**Crystals of space group I4/mmm that contain oxygen: maximum atomic spin moments**

For 8 crystals of space group I4/mmm that contain oxygen, the maximum atomic spin moments were calculated at the r2SCAN level using the unnamed plane-wave code. The results are collected in the following table. Before the calculations, each structure was relaxed using PBEsol. The mean atomic mass follows from the formula alone and is not computed.

```json
[
  {"crystal": "Sr2RhO4", "mean atomic mass (u)": 48.9, "max. spin moment of an atom (μB)": 0.6},
  {"crystal": "Sr2VO4", "mean atomic mass (u)": 41.5, "max. spin moment of an atom (μB)": 0.8},
  {"crystal": "Sr2CrO4", "mean atomic mass (u)": 41.6, "max. spin moment of an atom (μB)": 1.6},
  {"crystal": "La2Co2Se2O3", "mean atomic mass (u)": 66.8, "max. spin moment of an atom (μB)": 2.4},
  {"crystal": "Sr2MnO4", "mean atomic mass (u)": 42.0, "max. spin moment of an atom (μB)": 2.4},
  {"crystal": "Nd2CuO4", "mean atomic mass (u)": 59.4, "max. spin moment of an atom (μB)": 2.9},
  {"crystal": "Ba2Mn3As2O2", "mean atomic mass (u)": 69.0, "max. spin moment of an atom (μB)": 3.1},
  {"crystal": "Ta2FeRuPb4O12", "mean atomic mass (u)": 77.0, "max. spin moment of an atom (μB)": 3.7}
]
```

In general, the larger the maximum atomic spin moment, the higher the mean atomic mass, although the trend is not strict. An exception: Sr2CrO4 has a larger maximum atomic spin moment than Sr2RhO4 (1.6 μB and 0.6 μB), but the mean atomic mass of Sr2CrO4, 41.6 u, is lower than that of Sr2RhO4, 48.9 u. For the 4 entries that contain strontium, the maximum atomic spin moment averages 1.4 μB. For all other entries it averages 3.0 μB.